The table lists 8 crystals that contain molybdenum with their density, Poisson's ratio and formation energy, calculated with PET-MAD-S 1.6 in UPET. Unlike the other columns, the mean atomic mass comes directly from the formula, not from the calculations.

| crystal | density (g/cm³) | Poisson's ratio | formation energy (eV/atom) | mean atomic mass (u) |
|---|---|---|---|---|
| W2MoN3 (P-62m) | 13.850 | 0.33 | -0.280 | 84 |
| TaMo2 (Fmmm) | 12.584 | 0.29 | -0.071 | 124 |
| RhIrMo6 (Pm-3) | 11.845 | 0.32 | -0.054 | 109 |
| Pd3Mo (I4/mmm) | 11.621 | 0.32 | -0.021 | 104 |
| Hf3TiMo2N6 (P-62m) | 11.300 | 0.21 | -1.401 | 72 |
| Nb2Mo3 (I4/mmm) | 9.456 | 0.31 | -0.047 | 95 |
| WMoSi4 (Cmme) | 8.157 | 0.15 | -0.389 | 65 |
| MoGeS4 (Imma) | 4.114 | 0.23 | -0.513 | 49 |

The highest Poisson's ratio belongs to W2MoN3, at 0.33. The lowest belongs to WMoSi4, at 0.15. The density and the Poisson's ratio tend to rise together: a higher density usually means a higher Poisson's ratio. TaMo2 and Pd3Mo go against this tendency: TaMo2 has the higher density (12.584 g/cm³ against 11.621 g/cm³), yet its Poisson's ratio, 0.29, is lower than that of Pd3Mo, 0.32.